Using VASP at the rev-vdW-DF2 level, I obtained the mean nearest-neighbour distances of 10 crystals that contain indium, as listed below. The column of mean atomic mass needs no calculation, since the formula determines it.

| crystal | structure | mean nearest-neighbour distance (Å) | mean atomic mass (u) |
|---|---|---|---|
| In2B4PN5 | P3m1 | 1.862 | 31.2 |
| InAlN2 | Pmma | 1.868 | 42.5 |
| AlIn3O6 | R3 | 2.004 | 46.7 |
| GaInO2 | P4mm | 2.044 | 54.1 |
| ScInN2 | R-3m | 2.276 | 46.9 |
| InSiTe3 | P-31m | 2.592 | 105.1 |
| In2SeS | Cm | 2.615 | 85.2 |
| InBiS3 | R3m | 2.681 | 84.0 |
| InSbSe | Pm | 2.733 | 105.2 |
| In2TeSe | P4/mmm | 3.192 | 109.1 |

- In this table In2TeSe has the largest mean nearest-neighbour distance, 3.192 Å, and In2B4PN5 the smallest, 1.862 Å.
- In most cases, the crystal with the larger mean nearest-neighbour distance also has the higher mean atomic mass.
- Not every pair follows this. For InBiS3 the mean nearest-neighbour distance is 2.681 Å and for InSiTe3 it is 2.592 Å, so InBiS3 has the larger mean nearest-neighbour distance, yet the mean atomic mass of InBiS3, 84.0 u, is lower than that of InSiTe3, 105.1 u.